Volume per atom and density in a set of crystals of space group I4_1/amd

The table below lists volume per atom and density for 15 crystals of space group I4_1/amd, calculated with PBE in the unnamed plane-wave code. Unlike the other columns, the mean atomic mass is taken from the formula rather than calculated.

| crystal | volume per atom (Å³) | mean atomic mass (u) | density (g/cm³) |
|---|---|---|---|
| Ca | 44.1 | 40.1 | 1.51 |
| B | 7.8 | 10.8 | 2.31 |
| Cl | 25.0 | 35.5 | 2.35 |
| SiS4 | 20.2 | 31.3 | 2.57 |
| SnS3 | 31.2 | 53.7 | 2.86 |
| P | 15.2 | 31.0 | 3.38 |
| Y | 33.5 | 88.9 | 4.41 |
| Se | 24.2 | 79.0 | 5.42 |
| PbF2 | 24.3 | 81.7 | 5.60 |
| Be2Au | 12.6 | 71.7 | 9.43 |
| Pb | 33.3 | 207.2 | 10.33 |
| Pd | 16.9 | 106.4 | 10.46 |
| Hg | 29.0 | 200.6 | 11.50 |
| Ta | 19.7 | 180.9 | 15.27 |
| Re | 16.5 | 186.2 | 18.76 |

On the whole, the mean atomic mass rises with the density: where the density is higher, the mean atomic mass is mostly higher too. The tendency does not hold for P and Ca. Although P has the higher density, 3.38 g/cm³ compared with 1.51 g/cm³, its mean atomic mass of 31.0 u is lower than the 40.1 u of Ca. Ca has the heavier atoms, yet it is less dense than P. The volume per atom settles this: 44.1 Å³ for Ca against 15.2 Å³ for P. Because density is mass per atom over volume per atom, the larger volume is the whole reason. A further exception is Be2Au compared with Y. Although Be2Au has a higher density (9.43 g/cm³ versus 4.41 g/cm³), its mean atomic mass of 71.7 u is lower than the 88.9 u found for Y. One might expect Y to be denser than Be2Au, given its heavier atoms. It is less dense because its atoms take up more room: 33.5 Å³ per atom versus 12.6 Å³. With density being mean atomic mass over volume per atom, that is the full explanation. Although Pb and Pd share nearly the same density (10.33 g/cm³, 10.46 g/cm³), they differ clearly in mean atomic mass (207.2 u, 106.4 u).